Point defects in crystals that contain scandium: distance to the site's neighbours and change in volume per atom

None of the values in this table are measured. The distance to the site's neighbours and change in volume per atom of these 7 point defects in crystals that contain scandium come from MACE-MPA-0+D3(BJ) calculations carried out in MACE 0.3.16.

| crystal | crystal structure | defect | mean distance to neighbours (Å) | change in volume (%) |
|---|---|---|---|---|
| Sc2TeSe2 | R3m | 12.5% P, −1% biaxial strain in the (0001) plane | 2.480 | −0.565 |
| ScGaN2 | R-3m | Al-doped, cell of 28 atoms | 2.092 | −0.782 |
| Sc5InN6 | P2/m | O-doped, cell of 24 atoms | 2.276 | −0.491 |
| ScSbTeSe2 | R3m | I-doped, cell of 35 atoms | 3.119 | 1.282 |
| Sc3AlGa2N6 | P3m1 | Zn-doped, cell of 36 atoms | 2.094 | 0.502 |
| Sc2S3 | Fddd | Mg-doped, cell of 40 atoms | 2.581 | 0.510 |
| BaScCuSe3 | Cmcm | 25% Pb | 2.827 | 4.997 |

On the whole, change in volume per atom and distance to the site's neighbours move in the same direction here. Crystals with a larger change in volume per atom mostly show a larger distance to the site's neighbours. A counterexample is Zn-doped Sc3AlGa2N6, which has a larger change in volume per atom than Sc2TeSe2 with 12.5% P (0.502 % against −0.565 %) and still a distance to the site's neighbours that is smaller (2.094 Å against 2.480 Å). Zn-doped Sc3AlGa2N6 and Mg-doped Sc2S3 have nearly the same change in volume per atom, 0.502 % and 0.510 %, but clearly different distances to the site's neighbours: 2.094 Å and 2.581 Å.